**Crystals that contain oxygen: volume per atom, minimum direct gap and effective hole mass from calculation**

For 9 crystals that contain oxygen, the volume per atom, minimum direct gap and effective hole mass were calculated with RPBE in SIESTA, and the table gathers the results.

```
crystal	structure	volume per atom (Å³)	minimum direct gap (eV)	hole mass (mₑ)
LiPtClO6	P312	11.681	0.760	1.414
Hf2Ti3O10	R-3m	10.300	1.575	0.691
HfSi2GeO8	Immm	9.949	1.741	1.630
HfSi2SnO8	Immm	10.604	1.824	1.718
LiZrHfBiO6	I-4	13.716	2.094	1.547
LiScZrHfO6	I-4	12.838	3.020	1.292
Li2TaNbO6	R3	11.235	3.458	2.012
TiSi2O6	C2	14.967	4.158	2.886
KTaO3	R-3	16.183	4.570	2.646
```

Where the volume per atom is larger, the minimum direct gap is usually larger too. The rule does not hold for every pair. LiPtClO6 has a larger volume per atom than HfSi2GeO8 (11.681 Å³ against 9.949 Å³), yet a smaller minimum direct gap (0.760 eV against 1.741 eV). Splitting the table helps: the 5 entries that contain hafnium average 11.481 Å³ in volume per atom, the remaining ones 13.517 Å³.